Using VASP 6.6.1 at the PBE level, we calculated the lattice parameter a and net spin moment per atom of 10 crystals of space group P4_2/n. The values are listed below. The mean atomic mass is determined by the formula and does not depend on the calculations.

| crystal | a (Å) | mean atomic mass (u) | net moment per atom (μB) |
|---|---|---|---|
| LuNi4C4 | 6.896 | 50.9 | 0.0 |
| LaNi4B4 | 7.335 | 46.3 | 0.0 |
| LuFe4C4 | 6.910 | 49.6 | 0.0 |
| LaCo4B4 | 7.115 | 46.4 | 0.0 |
| LaCr4C4 | 7.161 | 43.9 | 0.0 |
| LaFe4B4 | 7.107 | 45.1 | 0.0 |
| YFe4B4 | 6.943 | 39.5 | 0.1 |
| LaMn4C4 | 7.107 | 45.2 | 0.1 |
| YMn4Si4 | 7.719 | 46.8 | 0.1 |
| CaFe4B4 | 6.949 | 34.1 | 0.2 |

The largest lattice parameter a here is that of YMn4Si4, 7.719 Å, and the smallest is found for LuNi4C4, 6.896 Å. In this table there is no clear relation between the lattice parameter a and the mean atomic mass. The 4 crystals that contain iron have a mean lattice parameter a of 6.977 Å, compared with 7.222 Å for the others.